## Calculated elastic constant C11, minimum direct gap and elastic constant C44 of crystals that contain hydrogen

I calculated the elastic constant C11, minimum direct gap and elastic constant C44 of 6 crystals that contain hydrogen with r2SCAN, using VASP 6.6.1, and put the results in the table below.

| crystal | structure | C11 (GPa) | minimum direct gap (eV) | C44 (GPa) |
|---|---|---|---|---|
| CsH | rock salt | 24.9 | 2.668 | 4.62 |
| Rb2PtH6 | Fm-3m | 25.9 | 4.400 | 7.99 |
| RbH | rock salt | 27.6 | 3.324 | 7.11 |
| KH | rock salt | 32.4 | 3.885 | 10.02 |
| AgHF2 | R-3m | 44.1 | 1.933 | 1.95 |
| MgH2 | rutile | 77.9 | 5.266 | 41.22 |

In general, the elastic constant C44 and the minimum direct gap go up together here. Where the elastic constant C44 is higher, the minimum direct gap tends to be larger too. One case that doesn't fit is KH compared with Rb2PtH6. The elastic constant C44 of KH is 10.02 GPa and that of Rb2PtH6 is 7.99 GPa, but the minimum direct gap of KH (3.885 eV) is smaller than the 4.400 eV of Rb2PtH6.